Calculations with PET-OMat-S+D3(BJ) in UPET gave the maximum shift of a host atom and outward shift of the neighbours shown below for 14 selenium vacancies.

```
crystal     crystal structure                                             defect  max. shift of a host atom (Å)  mean outward shift of neighbours (Å)
ZrSnSeS3                 P3m1                       Se vacancy, cell of 23 atoms                           0.07                                  0.07
ZrHf3Se8                 P2/m         Se vacancy (site 4 of 4), cell of 23 atoms                           0.05                                  0.05
Zr2TiSe4S2               P3m1         Se vacancy (site 1 of 4), cell of 35 atoms                           0.05                                  0.04
HfSnSe3S                 P3m1         Se vacancy (site 2 of 3), cell of 23 atoms                           0.62                                  0.01
Bi2TeSe2                 R-3m                       Se vacancy, cell of 34 atoms                           0.13                                 -0.02
W3MoSe4S4                P3m1         Se vacancy (site 2 of 4), cell of 35 atoms                           0.04                                 -0.03
Sb4Te3Se2S                  –  Se vacancy (3-fold site), sheet, cell of 19 atoms                           0.15                                 -0.04
Sb2TeSe2                  R3m         Se vacancy (6-fold site), cell of 34 atoms                           0.28                                 -0.12
AlSbSe3                  P3m1        Se vacancy (next to 3 Sb), cell of 34 atoms                           0.20                                 -0.14
Ga2TeSe                 P-6m2                       Se vacancy, cell of 31 atoms                           0.46                                 -0.16
BiSbTe2Se                 R3m         Se vacancy (6-fold site), cell of 29 atoms                           0.22                                 -0.17
Bi3TeSe2                 P3m1         Se vacancy (site 3 of 4), cell of 35 atoms                           0.21                                 -0.19
MgCd4Se5                  R3m         Se vacancy (site 3 of 5), cell of 29 atoms                           0.74                                 -0.36
Cd5Se2S3                  R3m         Se vacancy (site 2 of 2), cell of 29 atoms                           0.57                                 -0.37
```

Of all entries, the Se vacancy in MgCd4Se5 has the largest maximum shift of a host atom (0.74 Å). The smallest belongs to the Se vacancy in W3MoSe4S4 (0.04 Å). The maximum shift of a host atom and the outward shift of the neighbours tend to move in opposite directions. Where the maximum shift of a host atom is larger, the outward shift of the neighbours is mostly smaller.

Compare the Se vacancy in HfSnSe3S and the Se vacancy in AlSbSe3. The maximum shift of a host atom is 0.62 Å for the Se vacancy in HfSnSe3S and 0.20 Å for the Se vacancy in AlSbSe3, and the outward shift of the neighbours is 0.01 Å for the Se vacancy in HfSnSe3S and -0.14 Å for the Se vacancy in AlSbSe3. The crystal with the larger maximum shift of a host atom thus has the larger outward shift of the neighbours, against the tendency. For the 3 crystals that contain zirconium, the mean maximum shift of a host atom is 0.06 Å, compared with 0.33 Å for the others.